Surface energy and mean nearest-neighbour distance of films with (001) faces

This record gives calculated surface energy and mean nearest-neighbour distance for 9 films with (001) faces. The calculations were run in VASP with PBEsol.

| crystal | crystal structure | film | surface energy (J/m²) | mean nearest-neighbour distance (Å) |
|---|---|---|---|---|
| YbSi(001) | Cmcm | 7.7 Å | 1.07 | 2.712 |
| PdSe2(001) | Pa-3 | 6.2 Å | 0.32 | 2.465 |
| OsSe2(001) | Pa-3 | 11.9 Å | 1.36 | 2.414 |
| InN(001) | rock salt | 14.0 Å | 0.93 | 2.312 |
| In(001) | I4/mmm | 6.5 Å | 0.52 | 3.299 |
| LiAg2(001) | P2/m | 13.8 Å | 0.89 | 2.761 |
| Ti2C(001) | Fd-3m | 8.6 Å | 2.15 | 2.068 |
| ZrN(001) | rock salt | 6.8 Å | 1.61 | 2.214 |
| Pb(001) | fcc | 9.8 Å | 0.39 | 3.364 |

Crystals with a higher surface energy generally had a smaller mean nearest-neighbour distance. Against the tendency, In(001) shows a higher surface energy than PdSe2(001) (0.52 J/m² vs. 0.32 J/m²), while its mean nearest-neighbour distance is larger (3.299 Å vs. 2.465 Å).